### Table of volume per atom and density for crystals of two elements

This table holds the volume per atom and density that I calculated for 7 crystals of two elements. The calculations were done with PBE in VASP. I derived the mean atomic mass from each formula. It is not a calculated result.

| crystal | structure | volume per atom (Å³) | mean atomic mass (u) | density (g/cm³) |
|---|---|---|---|---|
| CsSn2 | P6/mmm | 45.64 | 123.4 | 4.49 |
| CdTe | Cmcm | 28.89 | 120.0 | 6.90 |
| Al4As3 | Cm | 24.25 | 47.5 | 3.25 |
| Si5Ge2 | P-62m | 23.87 | 40.8 | 2.84 |
| Y2F | Pbcn | 22.32 | 65.6 | 4.88 |
| HfC | wurtzite | 14.86 | 95.3 | 10.64 |
| BP | Pbcn | 13.78 | 20.9 | 2.52 |

- In most cases I see a larger volume per atom go along with a higher mean atomic mass.
- HfC and Al4As3 are an exception. HfC has the higher mean atomic mass (95.3 u against 47.5 u). Yet its volume per atom is smaller, at 14.86 Å³ against 24.25 Å³.
- I find the largest volume per atom for CsSn2 (45.64 Å³) and the smallest for BP (13.78 Å³).